### Calculated density and mean nearest-neighbour distance for crystals of three elements

For 9 crystals of three elements, density and mean nearest-neighbour distance as calculated with r2SCAN using VASP. Unlike the other columns, mean atomic mass follows directly from the formula.

<table>
<tr><th>crystal</th><th>structure</th><th>density (g/cm³)</th><th>mean nearest-neighbour distance (Å)</th><th>mean atomic mass (u)</th></tr>
<tr><td>Ta6NiGe2</td><td>P-62m</td><td>14.44</td><td>2.6062</td><td>143.29</td></tr>
<tr><td>GaInSb2</td><td>P3m1</td><td>5.54</td><td>2.7101</td><td>107.02</td></tr>
<tr><td>Cs3CoBr5</td><td>I4/mcm</td><td>4.00</td><td>2.9569</td><td>95.24</td></tr>
<tr><td>Nb2Pd3Se8</td><td>Pbam</td><td>6.21</td><td>2.4793</td><td>87.45</td></tr>
<tr><td>YAgS2</td><td>R-3m</td><td>5.06</td><td>2.7636</td><td>65.22</td></tr>
<tr><td>AlGa2N3</td><td>P-3m1</td><td>6.39</td><td>2.0709</td><td>34.74</td></tr>
<tr><td>Na5ReO6</td><td>C2/m</td><td>4.65</td><td>2.0690</td><td>33.10</td></tr>
<tr><td>ZnBe2Cl6</td><td>C222</td><td>1.95</td><td>2.0532</td><td>32.90</td></tr>
<tr><td>Si6GeC5</td><td>P31m</td><td>3.55</td><td>1.9376</td><td>25.10</td></tr>
</table>

- Ta6NiGe2 has the highest density (14.44 g/cm³), and ZnBe2Cl6 has the lowest density (1.95 g/cm³).
- Crystals with a higher mean atomic mass mostly have a higher density.
- Cs3CoBr5 and AlGa2N3 go against this. Cs3CoBr5 has the higher mean atomic mass (95.24 u against 34.74 u) but a lower density (4.00 g/cm³ against 6.39 g/cm³).
- Although its atoms are heavier, Cs3CoBr5 has the lower density of the two. Its volume per atom, 39.55 Å³ compared with 9.03 Å³ for AlGa2N3, more than offsets the extra mass.